Below are calculated values of band gap, effective hole mass and formation energy for 6 crystals that contain strontium. All calculations used PBEsol in VASP.

| crystal | band gap (eV) | hole mass (mₑ) | formation energy (eV/atom) |
|---|---|---|---|
| Ba2SrCl6 (P-62m) | 4.24 | 1.14 | -2.605 |
| Sr2SeSO6 (P-1) | 3.48 | 2.55 | -2.148 |
| SrHfTiPbO6 (Pmmm) | 2.22 | 0.49 | -2.937 |
| SrCa2S3 (P-3m1) | 2.17 | 0.48 | -2.190 |
| SrNb2Sn3O9 (P-3m1) | 2.08 | 0.65 | -2.119 |
| Sr2Ca2As2O (I4/mmm) | 1.14 | 0.39 | -1.587 |

Crystals with a larger effective hole mass mostly have a larger band gap as well. Compare Sr2SeSO6 and Ba2SrCl6. The effective hole mass is 2.55 mₑ for Sr2SeSO6 and 1.14 mₑ for Ba2SrCl6, and the band gap is 3.48 eV for Sr2SeSO6 and 4.24 eV for Ba2SrCl6. The crystal with the larger effective hole mass thus has the smaller band gap, against the tendency. Expect the PBEsol band gaps to be lower than measured ones, as is usual for this method. The calculations do not address whether these crystals can all be made. Some have not been made.